## Calculated change in volume per atom and maximum gap near the Fermi level of selenium-doped crystals

In the table below are the change in volume per atom and maximum gap near the Fermi level of 10 selenium-doped crystals. These values were not taken from elsewhere but calculated by us with PBE+D3(BJ) in VASP 6.6.1.

| crystal | crystal structure | defect | change in volume (%) | max. gap near the Fermi level (eV) |
|---|---|---|---|---|
| SbSBr | Pnma | Se-doped, cell of 24 atoms | 1.102 | 1.56 |
| WMoS4 | P-6m2 | Se-doped, cell of 24 atoms | 0.945 | 0.79 |
| TiSnS4 | P-3m1 | Se-doped, cell of 24 atoms | 0.901 | 0.30 |
| ZrHf2S6 | P-3m1 | Se-doped, cell of 36 atoms | 0.619 | 0.70 |
| BiSb3Te5S | R3m | Se-doped, cell of 40 atoms | -0.645 | 0.30 |
| LuScBr2O2 | P4mm | Se-doped, cell of 24 atoms | -0.941 | 2.48 |
| CdHgBr4 | P-4m2 | Se-doped, +0.75% biaxial strain in the (001) plane, cell of 24 atoms | -1.176 | 1.07 |
| CuI | P3m1 | Se-doped, cell of 36 atoms | -1.235 | 1.49 |
| Mo2TeS3 | Cm | Se-doped, cell of 24 atoms | -1.383 | 0.67 |
| CdHgI2Br2 | P-4m2 | Se-doped, cell of 24 atoms | -1.826 | 0.73 |

On average, the maximum gap near the Fermi level is 1.46 eV among the 4 crystals that contain bromine, compared with 0.71 eV among the rest of the table. The change in volume per atom and the maximum gap near the Fermi level do not appear to be connected in any clear way for these crystals.